**Calculated volume per atom, minimum optical phonon frequency and maximum zone-centre phonon frequency without LO shift for crystals that contain silicon**

For 11 crystals that contain silicon, the volume per atom, minimum optical phonon frequency and maximum zone-centre phonon frequency without LO shift were calculated at the RPBE level in SIESTA 5.4.2. The results are tabulated below.

| crystal | structure | volume per atom (Å³) | min. optical phonon at Γ (cm⁻¹) | max. phonon at Γ, no LO shift (cm⁻¹) |
|---|---|---|---|---|
| SiO2 | P6_3/mmc | 17.8 | -114 | 1199.46 |
| ZrSiO4 | F-43m | 24.1 | 43 | 1018.09 |
| Ti2SiGe | C2/m | 16.0 | 82 | 360.23 |
| Si7Sn | R3 | 20.4 | 97 | 461.53 |
| YMoSi | P4/nmm | 19.8 | 123 | 329.58 |
| ZrSiS | P4/nmm | 17.5 | 127 | 337.37 |
| WSi2 | P4/mmm | 16.4 | 193 | 481.41 |
| TaSiC2 | P-4m2 | 12.8 | 194 | 706.12 |
| NbSiC2 | P-4m2 | 12.8 | 196 | 679.70 |
| HfSiC2 | P-4m2 | 13.5 | 219 | 732.93 |
| SiO2 | I4_1/amd | 9.0 | 331 | 896.70 |

Of all entries, ZrSiO4 had the largest volume per atom (24.1 Å³) and SiO2 (I4_1/amd) the smallest (9.0 Å³). In most cases, the crystals with the higher minimum optical phonon frequency showed the smaller volume per atom. The trend did not hold for Si7Sn compared with SiO2 (P6_3/mmc). Although Si7Sn had the higher minimum optical phonon frequency (97 cm⁻¹ versus -114 cm⁻¹), its volume per atom (20.4 Å³) was larger than that of SiO2 (P6_3/mmc) (17.8 Å³). The 3 crystals that contain carbon had a mean volume per atom of 13.0 Å³, the others one of 17.6 Å³. In the phonon table, imaginary frequencies were recorded as negative values. Any such value indicated that the structure was not stable in the form calculated.